Here we compare densities of states near the Fermi level for 11 crystals of three elements. The values come from calculations with PBEsol, run in GPAW. Unlike the other values, the mean atomic mass is not computed. It is read off the formula.

| crystal | mean atomic mass (u) | DOS within 0.2 eV of the Fermi level (states/eV per atom) |
|---|---|---|
| NaSrHg2 (Heusler) | 128 | 0.846 |
| CoAu2Sn (Heusler) | 143 | 1.143 |
| Hg2SnS3 (Immm) | 103 | 0.261 |
| SrAl2Ga2 (Imm2) | 56 | 0.229 |
| CuPtW2 (Pmm2) | 157 | 0.522 |
| HfCo2Pt2 (I4/mmm) | 137 | 0.846 |
| Ti2CuW3 (C2) | 118 | 1.048 |
| SiGe6Sn (Cm) | 73 | 0.043 |
| YAgSb2 (P4/nmm) | 110 | 0.280 |
| CdCuO2 (P2_1/m) | 52 | 0.187 |
| ZnAl4Pd (R-3m) | 47 | 0.306 |

There is a tendency here. Crystals with a higher mean atomic mass mostly show a higher density of states near the Fermi level too. One exception is CuPtW2 compared with Ti2CuW3. The mean atomic mass of CuPtW2 is higher (157 u against 118 u). Its density of states near the Fermi level, 0.522 states/eV per atom, is still lower than the 1.048 states/eV per atom of Ti2CuW3.

Look also at SiGe6Sn and ZnAl4Pd. With 73 u, SiGe6Sn has the higher mean atomic mass of the two, while ZnAl4Pd has 47 u. In density of states near the Fermi level, though, SiGe6Sn comes out lower, with 0.043 states/eV per atom against 0.306 states/eV per atom for ZnAl4Pd. At the top of the range is CoAu2Sn, with the highest density of states near the Fermi level: 1.143 states/eV per atom. At the bottom is SiGe6Sn, with 0.043 states/eV per atom.